Given: the electron affinity and band gap of 7 films that contain sodium, as calculated with PBEsol in SIESTA. Structures: relaxed with r2SCAN before the calculations reported here.

```
crystal         crystal structure    film  electron affinity (eV)  band gap (eV)
K2NaAlF6(110)               Fm-3m   8.6 Å                     1.7          5.656
NaS(11-20)               P6_3/mmc  11.2 Å                     2.7          1.175
Na2HfZnO4(010)               C2/m   6.3 Å                     2.4          2.439
NaNiO2(100)                  C2/m   5.0 Å                     6.1          0.208
NaBiO3(11-20)                 R-3   8.4 Å                     5.8          0.851
NaSnP(11-20)               P6_3mc   5.9 Å                     2.9          0.978
NaSb(001)                  P2_1/c  16.4 Å                     2.5          0.703
```

The band gap ranges from 0.208 eV for NaNiO2(100) to 5.656 eV for K2NaAlF6(110). Where the band gap is larger, the electron affinity tends to be smaller. Compare NaSnP(11-20) and NaSb(001): NaSnP(11-20) has the larger band gap (0.978 eV, 0.703 eV), but the larger electron affinity (2.9 eV, 2.5 eV).